Calculated densities of crystals of two elements

The table below gives calculated densities for 9 crystals of two elements, obtained with revTPSS as implemented in VASP 6.6.1. Mean atomic masses are included for reference and are derived from the formulae, not from the calculations.

| crystal | structure | mean atomic mass (u) | density (g/cm³) |
|---|---|---|---|
| PbSe | rock salt | 143.1 | 8.1 |
| CuO | WC type | 39.8 | 7.1 |
| TaS2 | CdI2 type | 81.7 | 6.8 |
| YTe | rock salt | 108.3 | 6.2 |
| GaN | wurtzite | 41.9 | 6.0 |
| CuO | P4/mmm | 39.8 | 6.0 |
| GaSb | zinc blende | 95.7 | 5.6 |
| ZnS | wurtzite | 48.7 | 4.1 |
| Mg3Sb2 | P-3m1 | 63.3 | 4.0 |

No consistent link between density and mean atomic mass is apparent in these data. The highest density in the table belongs to PbSe (8.1 g/cm³), and the lowest to Mg3Sb2 (4.0 g/cm³).